## Calculated mean nearest-neighbour distance, density and minimum direct gap for crystals that contain oxygen

Below are mean nearest-neighbour distance, density and minimum direct gap for 14 crystals that contain oxygen. The values come from rSCAN calculations run in VASP 6.6.1.

| crystal | structure | mean nearest-neighbour distance (Å) | density (g/cm³) | minimum direct gap (eV) |
|---|---|---|---|---|
| AlGaAg2O4 | C2/m | 2.068 | 7.2 | 1.682 |
| TiO2 | rutile | 1.950 | 4.2 | 2.153 |
| SnO2 | P3_121 | 1.947 | 5.0 | 2.353 |
| KLiTa2O6 | Cmmm | 2.117 | 6.8 | 2.845 |
| Ta3SbN4O4 | Cm | 1.945 | 8.0 | 2.849 |
| TiSnPb2O6 | I4mm | 2.072 | 8.7 | 3.078 |
| SnSiO4 | P2_1 | 1.666 | 3.3 | 3.827 |
| Ba3Zr2HfO9 | P-3m1 | 2.262 | 6.9 | 4.054 |
| Li5TaO5 | C2/m | 1.956 | 4.6 | 4.380 |
| TiSi2O6 | C222 | 1.633 | 2.4 | 4.672 |
| NaScO2 | R-3m | 2.203 | 3.6 | 5.209 |
| AlPO4 | P3_221 | 1.558 | 2.6 | 6.610 |
| SiO2 | P3_221 | 1.610 | 2.6 | 6.869 |
| BNO4 | I-4 | 1.393 | 3.1 | 7.202 |

Density and minimum direct gap tend to move in opposite directions. A higher density usually comes with a smaller minimum direct gap. Against the trend, TiSnPb2O6 has a higher density than TiO2, 8.7 g/cm³ against 4.2 g/cm³, and a minimum direct gap that is larger, 3.078 eV against 2.153 eV. Of all entries, BNO4 shows the largest minimum direct gap (7.202 eV) and AlGaAg2O4 the smallest (1.682 eV).